# Density, formation energy and volume per atom computed for crystals that contain nitrogen

SevenNet was used to calculate the density, formation energy and volume per atom of 7 crystals that contain nitrogen with SevenNet-0, and the results were entered in the table.

```json
[
  {"crystal": "VMoN2 (R-3m)", "density (g/cm³)": 7.607, "formation energy (eV/atom)": -0.657, "volume per atom (Å³)": 9.55},
  {"crystal": "Li2TaNb3In2N8 (C222)", "density (g/cm³)": 7.691, "formation energy (eV/atom)": -0.607, "volume per atom (Å³)": 11.00},
  {"crystal": "Y3InN4 (Pm-3m)", "density (g/cm³)": 6.305, "formation energy (eV/atom)": -1.258, "volume per atom (Å³)": 14.41},
  {"crystal": "GaIn3N4 (Cc)", "density (g/cm³)": 6.537, "formation energy (eV/atom)": -0.056, "volume per atom (Å³)": 14.93},
  {"crystal": "RbVCuN2 (P-4m2)", "density (g/cm³)": 4.688, "formation energy (eV/atom)": -0.228, "volume per atom (Å³)": 16.15},
  {"crystal": "RbGaCuN2 (P-4m2)", "density (g/cm³)": 4.746, "formation energy (eV/atom)": 0.138, "volume per atom (Å³)": 17.27},
  {"crystal": "Na2AgN (P4/mmm)", "density (g/cm³)": 2.981, "formation energy (eV/atom)": 0.205, "volume per atom (Å³)": 23.38}
]
```

- A higher density mostly went together with a smaller volume per atom.
- Not every crystal followed this tendency. Li2TaNb3In2N8, with a density of 7.691 g/cm³, had a higher density than VMoN2 (7.607 g/cm³), yet its volume per atom of 11.00 Å³ was larger than the 9.55 Å³ of VMoN2.
- For the densities, the mean atomic mass (in u) was divided by the volume per atom (in Å³), and the result was multiplied by 1.6605 to convert it to g/cm³.
- Of the crystals listed, Na2AgN had the largest volume per atom, 23.38 Å³, and VMoN2 had the smallest volume per atom, 9.55 Å³.

Some of these crystals exist only on paper, and calculations of this kind did not show whether all of them can be made.